Minimum direct gap and ionisation energy for a set of films with (010) faces

For 11 films with (010) faces, the minimum direct gap and ionisation energy were calculated with PBE, using SIESTA, and are collected in the table that follows. Before these calculations, the structures were relaxed with a different method, LDA.

```json
[
  {"crystal": "Pt2TeSeS2(010)", "crystal structure": "Cm", "film": "3.8 Å", "minimum direct gap (eV)": 0.576, "ionisation energy (eV)": 4.8},
  {"crystal": "SiGeSnN4(010)", "crystal structure": "P2_1/m", "film": "6.2 Å", "minimum direct gap (eV)": 0.710, "ionisation energy (eV)": 5.7},
  {"crystal": "BaSrCuO3(010)", "crystal structure": "Imm2", "film": "8.0 Å", "minimum direct gap (eV)": 0.723, "ionisation energy (eV)": 2.9},
  {"crystal": "Sc2AlIn3N6(010)", "crystal structure": "C2/m", "film": "14.3 Å", "minimum direct gap (eV)": 0.734, "ionisation energy (eV)": 3.7},
  {"crystal": "Ga3AlAs4(010)", "crystal structure": "Cm", "film": "5.9 Å", "minimum direct gap (eV)": 0.935, "ionisation energy (eV)": 5.3},
  {"crystal": "Al4InSbAs4(010)", "crystal structure": "Imm2", "film": "8.2 Å", "minimum direct gap (eV)": 1.310, "ionisation energy (eV)": 4.8},
  {"crystal": "Sr3Ca2O5(010)", "crystal structure": "C2/m", "film": "5.2 Å", "minimum direct gap (eV)": 1.404, "ionisation energy (eV)": 2.3},
  {"crystal": "Zn2CdHg2Te5(010)", "crystal structure": "Cm", "film": "6.6 Å", "minimum direct gap (eV)": 1.655, "ionisation energy (eV)": 4.9},
  {"crystal": "SnSiO4(010)", "crystal structure": "Cmmm", "film": "6.4 Å", "minimum direct gap (eV)": 1.837, "ionisation energy (eV)": 7.5},
  {"crystal": "ZrHfO4(010)", "crystal structure": "Pmmn", "film": "5.3 Å", "minimum direct gap (eV)": 2.488, "ionisation energy (eV)": 4.3},
  {"crystal": "ZrO2(010)", "crystal structure": "P2_1/c", "film": "5.2 Å", "minimum direct gap (eV)": 2.489, "ionisation energy (eV)": 3.5}
]
```

The largest minimum direct gap in the table belongs to ZrO2(010) (2.489 eV), the smallest to Pt2TeSeS2(010) (0.576 eV). No clear tendency links the minimum direct gap with the ionisation energy in this set of crystals.

For SiGeSnN4(010) and BaSrCuO3(010), the minimum direct gaps are nearly equal (0.710 eV, 0.723 eV), whereas the ionisation energies, 5.7 eV and 2.9 eV, differ markedly. The 5 crystals that contain oxygen have a mean minimum direct gap of 1.788 eV, the others one of 0.987 eV.